These 12 crystals of space group I4/mmm that contain selenium are listed with their density and mean nearest-neighbour distance, which we calculated with PBE in the unnamed code.

```json
[
  {"crystal": "Ge6SnSe7", "density (g/cm³)": 5.5, "mean nearest-neighbour distance (Å)": 2.7060},
  {"crystal": "Zn6SnSe7", "density (g/cm³)": 6.1, "mean nearest-neighbour distance (Å)": 2.6348},
  {"crystal": "Cd6SnSe7", "density (g/cm³)": 6.6, "mean nearest-neighbour distance (Å)": 2.8446},
  {"crystal": "Sc2SeO2", "density (g/cm³)": 4.4, "mean nearest-neighbour distance (Å)": 2.2946},
  {"crystal": "Bi2SeO2", "density (g/cm³)": 9.2, "mean nearest-neighbour distance (Å)": 2.5377},
  {"crystal": "Sn2Pb2Se3S", "density (g/cm³)": 6.8, "mean nearest-neighbour distance (Å)": 3.0161},
  {"crystal": "Mn2Bi2Se2O3", "density (g/cm³)": 7.8, "mean nearest-neighbour distance (Å)": 2.3332},
  {"crystal": "Se3S5", "density (g/cm³)": 4.3, "mean nearest-neighbour distance (Å)": 2.6753},
  {"crystal": "Zr2Pb3Se7", "density (g/cm³)": 6.5, "mean nearest-neighbour distance (Å)": 2.7496},
  {"crystal": "SnPb6Se7", "density (g/cm³)": 7.6, "mean nearest-neighbour distance (Å)": 3.0801},
  {"crystal": "SrLi2Ta2Se7", "density (g/cm³)": 5.9, "mean nearest-neighbour distance (Å)": 2.6258},
  {"crystal": "Se7S", "density (g/cm³)": 5.5, "mean nearest-neighbour distance (Å)": 2.7835}
]
```

Knowing the mean nearest-neighbour distance here tells you little about the density. Keep in mind that PBE usually overestimates volumes a little. The densities are then a little too low.